## Calculated maximum atomic spin moments for crystals that contain lithium

For 11 crystals that contain lithium, maximum atomic spin moments were computed with r2SCAN, using VASP, and are collected below. Relaxation of the structures was done separately, with PBE+U, ahead of these runs. Unlike the other columns, the mean atomic mass was not obtained from the calculations. It follows from the formula.

```
crystal      structure  max. spin moment of an atom (μB)  mean atomic mass (u)
LiZr2CoF11        C2/m                              2.79                  30.5
Li4V3Zn3O12       F222                              0.86                  25.9
Li2Ni2SeO6        C2/m                              1.65                  27.8
Li2VMnF7          Imma                              4.61                  23.0
LiFe2Rh3O8         R3m                              4.03                  39.7
Li4Co3NiO8        R-3m                              1.12                  24.5
Li4CoRh3O8         P-1                              2.79                  32.7
LiCo2AgO4     P6_3/mmc                              0.00                  37.1
Li3MnNi4O8        C2/m                              2.91                  27.4
Li3V3ZnO8         C2/m                              1.38                  24.5
LiFe2OF5            Pc                              4.13                  25.5
```

Knowing the mean atomic mass of a crystal here says little about its maximum atomic spin moment. The 3 crystals that contain fluorine have a mean maximum atomic spin moment of 3.84 μB, against 1.84 μB for the rest.